A comparison of maximum atomic spin moment, gap between filled and empty levels and defect formation energy among point defects in crystals that contain oxygen

This section collects the maximum atomic spin moment, gap between filled and empty levels and defect formation energy of 8 point defects in crystals that contain oxygen. Every value was obtained from PBE calculations carried out in GPAW.

```json
[
  {"crystal": "LuYTa2O8", "crystal structure": "P2", "defect": "Ta vacancy (site 2 of 2), cell of 23 atoms", "max. spin moment of an atom (μB)": 0.15, "gap between filled and empty levels (eV)": 0.2, "defect formation energy (eV)": 14.93},
  {"crystal": "In2CdO4", "crystal structure": "spinel", "defect": "In vacancy, cell of 27 atoms", "max. spin moment of an atom (μB)": 0.27, "gap between filled and empty levels (eV)": 0.0, "defect formation energy (eV)": 8.28},
  {"crystal": "MgHf2ZnO6", "crystal structure": "R3", "defect": "Mg vacancy, cell of 39 atoms", "max. spin moment of an atom (μB)": 0.20, "gap between filled and empty levels (eV)": 0.1, "defect formation energy (eV)": 7.90},
  {"crystal": "Ca4Al6SO12", "crystal structure": "I-43m", "defect": "Al vacancy, cell of 45 atoms", "max. spin moment of an atom (μB)": 0.33, "gap between filled and empty levels (eV)": 0.1, "defect formation energy (eV)": 12.48},
  {"crystal": "KNiP3O9", "crystal structure": "R3", "defect": "O vacancy (site 3 of 3), cell of 27 atoms", "max. spin moment of an atom (μB)": 1.67, "gap between filled and empty levels (eV)": 1.2, "defect formation energy (eV)": 3.63},
  {"crystal": "NiN2O6", "crystal structure": "Pa-3", "defect": "N vacancy, cell of 35 atoms", "max. spin moment of an atom (μB)": 1.62, "gap between filled and empty levels (eV)": 0.3, "defect formation energy (eV)": 2.53},
  {"crystal": "Mg3ZnO4", "crystal structure": "Pm-3m", "defect": "Zn vacancy, cell of 31 atoms", "max. spin moment of an atom (μB)": 0.11, "gap between filled and empty levels (eV)": 0.0, "defect formation energy (eV)": 3.70},
  {"crystal": "Zr3HfO8", "crystal structure": "P-4m2", "defect": "Hf vacancy, cell of 47 atoms", "max. spin moment of an atom (μB)": 0.40, "gap between filled and empty levels (eV)": 0.2, "defect formation energy (eV)": 16.01}
]
```

On the whole, the maximum atomic spin moment follows the gap between filled and empty levels, with crystals of larger gap between filled and empty levels mostly showing a larger maximum atomic spin moment. Comparing the Ta vacancy in LuYTa2O8 with the In vacancy in In2CdO4 shows a departure from the tendency: the Ta vacancy in LuYTa2O8 has the larger gap between filled and empty levels (0.2 eV versus 0.0 eV) but the smaller maximum atomic spin moment (0.15 μB versus 0.27 μB).

Only neutral defects are treated, and their energies are taken relative to the pure elements with which atoms are exchanged.